For 8 crystals of two elements we calculated the basal-plane product of resistivity and mean free path, mean nearest-neighbour distance, density of states near the Fermi level and Drude plasma energy with r2SCAN in the unnamed plane-wave code, and the results are in the table below.

| crystal | structure | basal-plane product of resistivity and mean free path (×10⁻¹⁶ Ω m²) | mean nearest-neighbour distance (Å) | DOS within 0.2 eV of the Fermi level (states/eV per atom) | Drude plasma energy (eV) |
|---|---|---|---|---|---|
| IrRu | P-3m1 | 4.9 | 2.6365 | 0.8 | 8.1 |
| Al2Cu | P-3m1 | 8.8 | 2.5535 | 0.3 | 7.7 |
| Ag2H | CdI2 type | 18.4 | 2.1582 | 0.1 | 6.3 |
| Ta2Ru | I4/mmm | 7.7 | 2.7543 | 0.9 | 5.7 |
| YB2 | I4/mmm | 13.6 | 1.8860 | 0.5 | 5.4 |
| LuAu2 | I4/mmm | 16.6 | 2.9394 | 0.3 | 5.2 |
| VSi2 | I4/mmm | 10.6 | 2.5467 | 0.4 | 5.0 |
| V2Pd | P4/nmm | 7.0 | 2.5687 | 0.9 | 4.6 |

There is a rough trend that the basal-plane product of resistivity and mean free path is smaller where the density of states near the Fermi level is higher. The trend breaks for YB2 and Al2Cu. YB2 has a density of states near the Fermi level of 0.5 states/eV per atom and Al2Cu one of 0.3 states/eV per atom, yet the basal-plane product of resistivity and mean free path is 13.6 ×10⁻¹⁶ Ω m² for YB2 and 8.8 ×10⁻¹⁶ Ω m² for Al2Cu, so larger for YB2.